# Overview of density of states near the Fermi level, lattice parameter c and volume per atom in crystals of the NiAs type

This table lists the density of states near the Fermi level, lattice parameter c and volume per atom of 7 crystals of the NiAs type, as calculated with revPBE in GPAW. Mean atomic masses in the table follow from the formulas and are not results of the calculations.

```
crystal  mean atomic mass (u)  DOS within 0.2 eV of the Fermi level (states/eV per atom)  c (Å)  volume per atom (Å³)
HfN                     96.25                                                      0.268  5.479                11.942
WC                      97.93                                                      0.290  5.766                10.672
ZrSe                    85.10                                                      0.375  7.475                20.245
ZrTe                   109.41                                                      0.398  7.945                24.278
IrSn                   155.47                                                      0.417  5.670                20.057
ZrS                     61.64                                                      0.423  7.092                17.858
TiSe                    63.42                                                      0.667  6.851                17.541
```

With 7.945 Å, ZrTe has the largest lattice parameter c listed, while HfN has the smallest at 5.479 Å. Crystals with a larger lattice parameter c mostly have a larger volume per atom as well. Compared with IrSn, TiSe has the larger lattice parameter c (6.851 Å against 5.670 Å), yet its volume per atom, at 17.541 Å³ against 20.057 Å³, is smaller. Of the crystals in the table, 3 contain zirconium. Their mean lattice parameter c is 7.504 Å, while the remaining ones average 5.941 Å.